Calculated density of states near the Fermi level, work function, surface energy and mean nearest-neighbour distance of films with (110) faces that contain palladium

All the values in the table below come from calculations, not measurements: PBEsol in Quantum ESPRESSO was used to work out the density of states near the Fermi level, work function, surface energy and mean nearest-neighbour distance of 11 films with (110) faces that contain palladium.

| crystal | crystal structure | film | DOS within 0.2 eV of the Fermi level (states/eV per atom) | work function (eV) | surface energy (J/m²) | mean nearest-neighbour distance (Å) |
|---|---|---|---|---|---|---|
| CoNi2Pd2(110) | I4mm | 5.6 Å | 1.569 | 4.96 | 2.22 | 2.4612 |
| PdPt3Mo2(110) | Pmm2 | 4.5 Å | 0.835 | 5.19 | 2.16 | 2.5780 |
| PdPt(110) | P4/mmm | 9.7 Å | 1.769 | 5.47 | 2.12 | 2.7106 |
| HfAlPd(110) | half-Heusler | 6.5 Å | 1.072 | 4.00 | 1.75 | 2.5511 |
| TiZn2Pd(110) | P4/mmm | 8.5 Å | 0.881 | 4.39 | 1.62 | 2.5947 |
| NiPdSi2(110) | Pmc2_1 | 8.8 Å | 0.382 | 4.75 | 1.57 | 2.2986 |
| Zn2PdPt(110) | Pmmm | 8.7 Å | 0.314 | 4.95 | 1.51 | 2.5943 |
| LiPd(110) | CsCl type | 6.2 Å | 0.388 | 4.04 | 1.23 | 2.4970 |
| Li2GaPd(110) | F-43m | 10.6 Å | 0.348 | 3.77 | 1.02 | 2.5315 |
| InPd(110) | CsCl type | 6.9 Å | 0.510 | 4.51 | 0.97 | 2.7572 |
| Li2InPd(110) | F-43m | 4.5 Å | 0.358 | 3.68 | 0.86 | 2.6410 |

In most cases, a crystal whose density of states near the Fermi level is higher also has a higher surface energy. Not every pair follows this. The surface energy of InPd(110) (0.97 J/m²) is lower than that of Zn2PdPt(110) (1.51 J/m²), even though InPd(110) has a higher density of states near the Fermi level, 0.510 states/eV per atom against 0.314 states/eV per atom.

Comparing HfAlPd(110) with PdPt3Mo2(110) gives another counter-example. Of the two, HfAlPd(110) has the higher density of states near the Fermi level, 1.072 states/eV per atom rather than 0.835 states/eV per atom, and yet the surface energy of HfAlPd(110), 1.75 J/m², is lower than the 2.16 J/m² found for PdPt3Mo2(110). If we pick out the 3 crystals that contain lithium, their average surface energy is 1.04 J/m². For the others, it is 1.74 J/m².